## Crystals of three elements: band gap and elastic constant C13

We take 15 crystals of three elements and compare their band gap and elastic constant C13, calculated with PBEsol using Quantum ESPRESSO. No calculation is needed for the mean atomic mass, since the formula fixes it.

| crystal | band gap (eV) | mean atomic mass (u) | C13 (GPa) |
|---|---|---|---|
| MgSiAs2 (I-42d) | 1.06 | 51 | 53.1 |
| CsLiTe (P4/nmm) | 2.22 | 89 | 11.6 |
| Ag3BrCl2 (I4/mmm) | 0.43 | 79 | 44.2 |
| TiVC (P4/nmm) | 0.00 | 37 | 129.4 |
| Cs3BrCl2 (P-6m2) | 4.48 | 92 | 9.8 |
| Cd3HgS4 (P-4m2) | 0.52 | 83 | 54.8 |
| CaAs2C (R-3m) | 0.54 | 50 | 27.0 |
| BaZn2Si2 (I4/mmm) | 0.00 | 65 | 47.5 |
| SrZrN2 (R-3m) | 0.18 | 52 | 76.8 |
| MoSiAs (P4/nmm) | 0.00 | 66 | 120.7 |
| MgBeSe2 (R-3m) | 0.92 | 48 | 38.4 |
| LiYTe2 (R-3m) | 0.70 | 88 | 20.7 |
| Ca4PdSe6 (R-3c) | 0.15 | 67 | 22.8 |
| VAlC2 (P6_3mc) | 0.57 | 25 | 115.4 |
| BaCa2Sb2 (P-3m1) | 1.11 | 92 | 22.6 |

On the whole, the crystals with a higher mean atomic mass are the ones with a lower elastic constant C13. Cd3HgS4 breaks this: its mean atomic mass is higher than that of CaAs2C, 83 u against 50 u, yet its elastic constant C13 is higher, 54.8 GPa against 27.0 GPa. Split the table: the 3 crystals that contain carbon average 90.6 GPa in elastic constant C13, the remaining ones 43.6 GPa.